Calculated density and formation energy of crystals of space group P-6m2

Each row of the table is one of 19 crystals of space group P-6m2. The density and formation energy are given for each. The calculations used SevenNet-l3i5 and were run in SevenNet 0.13.0.

| crystal | density (g/cm³) | formation energy (eV/atom) |
|---|---|---|
| Mg3CdS4 | 2.92 | -1.166 |
| Al2CO | 3.19 | -1.228 |
| NaZnCO3F | 3.37 | -1.732 |
| Ca2Sc2As2C | 3.42 | -0.654 |
| Sc2Mn2N3Cl3 | 3.66 | -0.911 |
| Y2ZrS2N2 | 4.51 | -1.481 |
| La2ZrS2N2 | 5.25 | -1.427 |
| Al2InCuO4 | 5.44 | -2.082 |
| Al2CuHgO4 | 6.83 | -1.974 |
| Ti6PdIr | 7.45 | -0.410 |
| Mg2Zn2AgAu | 7.48 | -0.266 |
| Fe2TeSe | 7.82 | -0.057 |
| Co3Ge2 | 8.23 | -0.150 |
| Ni8SiGe3 | 8.52 | -0.360 |
| NbReB4 | 9.39 | -0.333 |
| RbIn6Au4 | 9.51 | -0.275 |
| TaWMoP3 | 10.14 | -0.752 |
| Cu7Au | 10.48 | 0.000 |
| Ru6GePb | 12.10 | 0.332 |

In this set, Ru6GePb has the highest density: 12.10 g/cm³. Mg3CdS4 lies at the other end, with 2.92 g/cm³. A rough rule holds in this set. A higher formation energy tends to come with a higher density. Treat it as a tendency only. Not every pair follows the trend. For Mg3CdS4 the formation energy is -1.166 eV/atom and the density is 2.92 g/cm³. For Al2InCuO4 they are -2.082 eV/atom and 5.44 g/cm³. So Mg3CdS4 has the higher formation energy, but its density is lower. Now group the crystals. Take the 3 that contain carbon. Their density averages 3.33 g/cm³. For the rest, the average is 7.48 g/cm³.